## Maximum zone-centre phonon frequency without LO shift, Fermi velocity and minimum optical phonon frequency for a set of crystals that contain copper

For 7 crystals that contain copper, the table gives the maximum zone-centre phonon frequency without LO shift, Fermi velocity and minimum optical phonon frequency as calculated with PBE+D4 in CP2K.

| crystal | max. phonon at Γ, no LO shift (cm⁻¹) | mean Fermi velocity (×10⁵ m/s) | min. optical phonon at Γ (cm⁻¹) |
|---|---|---|---|
| CaCuSeO (Pmmm) | 393.0 | 5.6 | −160.7 |
| CaCuTeO (Pmmm) | 382.9 | 4.2 | −148.4 |
| CuHgBr2 (P-4m2) | 154.2 | 2.5 | −73.7 |
| Li2CuAs (Heusler) | 405.3 | 5.9 | 76.0 |
| CuSe (P4_2/mmc) | 254.0 | 7.4 | 94.5 |
| CuS (P4_2/mmc) | 353.2 | 6.3 | 117.9 |
| CuO (P4_2/mmc) | 535.6 | 3.0 | 167.4 |

The minimum optical phonon frequency ranges from −160.7 cm⁻¹ for CaCuSeO to 167.4 cm⁻¹ for CuO. Sorting by the Fermi velocity does not give any clear pattern in the minimum optical phonon frequency.

A negative entry in the phonon table denotes an imaginary frequency. Its presence shows that the structure is not stable in this form.